# Calculated density of states near the Fermi level and formation energy of crystals that contain selenium

This table holds calculated density of states near the Fermi level and formation energy for 14 crystals that contain selenium. The method is LDA, the program Quantum ESPRESSO. The mean atomic mass follows directly from each formula. Not all of these crystals need be makeable, and calculations of this kind cannot tell. Some exist only on paper.

| crystal | structure | mean atomic mass (u) | DOS within 0.2 eV of the Fermi level (states/eV per atom) | formation energy (eV/atom) |
|---|---|---|---|---|
| ScNbSe4 | P-6m2 | 75.6 | 1.0 | -0.945 |
| Li2NbOsSe6 | R3 | 77.1 | 0.7 | -0.520 |
| Al2SeO2 | I4/mmm | 33.0 | 0.1 | -2.136 |
| Pd3PbSe4 | Pmmm | 105.3 | 0.4 | -0.178 |
| Ni6SbSe2 | I4mm | 70.2 | 0.8 | -0.219 |
| YSe | rock salt | 83.9 | 0.5 | -1.913 |
| TiNbSe | P4/nmm | 73.2 | 0.6 | -0.807 |
| ZnSe | rock salt | 72.2 | 0.3 | -0.403 |
| NiPdTe2Se2 | P2/m | 96.4 | 0.5 | -0.294 |
| NbWSeS3 | P3m1 | 75.3 | 0.4 | -1.023 |
| GeBiSbSe4 | R3m | 102.8 | 0.4 | -0.083 |
| Zn3SeC | Pmmm | 57.4 | 0.2 | 0.284 |
| Li2TaSe2 | P-4m2 | 70.6 | 0.8 | -0.484 |
| Cd4Te3Se | R-3m | 113.9 | 0.4 | -0.285 |

ScNbSe4 has the highest density of states near the Fermi level, 1.0 states/eV per atom, and Al2SeO2 the lowest, 0.1 states/eV per atom. No clear link between formation energy and density of states near the Fermi level appears in these data. For the 4 crystals that contain niobium, the mean density of states near the Fermi level is 0.7 states/eV per atom. For the rest it is 0.4 states/eV per atom.